### Films that contain silver: work function and mean nearest-neighbour distance

The following table gives the calculated work function and mean nearest-neighbour distance for each of 11 films that contain silver. All values were obtained with PBEsol in VASP.

```
crystal          crystal structure                     film  work function (eV)  mean nearest-neighbour distance (Å)
CeAgSb2(100)                P4/nmm                    8.7 Å               4.015                               2.9240
TiAg2Au(110)                P4/mmm                    4.8 Å               4.324                               2.7803
InAg6Au(111)                     –  10 Å, Au at the surface               4.798                               2.8598
AgAu(11-20)                WC type                    7.1 Å               4.795                               2.7619
Co2Ag(110)                  I4/mmm                    3.8 Å               4.817                               2.3773
Ag2O(11-20)              CdI2 type                    7.7 Å               5.172                               2.2467
NiAg3(111)                       –   9 Å, Ag at the surface               4.738                               2.6977
AgAu6(001)                    C2/m                    6.4 Å               5.095                               2.7448
In3Ag2(100)                      –   8 Å, Ag at the surface               4.283                               2.7945
AlCu2Ag2(11-20)                R3m                    4.2 Å               4.527                               2.5216
InAgBi(010)                   Imm2                   10.6 Å               4.221                               2.9988
```

The largest mean nearest-neighbour distance in the table belongs to InAgBi(010) (2.9988 Å), the smallest to Ag2O(11-20) (2.2467 Å). A general tendency may be observed here: the larger the work function, the smaller, as a rule, the mean nearest-neighbour distance. Consider, as a counterexample, InAg6Au(111) and AlCu2Ag2(11-20). The work function is 4.798 eV for InAg6Au(111) and 4.527 eV for AlCu2Ag2(11-20), whereas the mean nearest-neighbour distance is 2.8598 Å and 2.5216 Å, so the mean nearest-neighbour distance of InAg6Au(111) is larger despite its larger work function.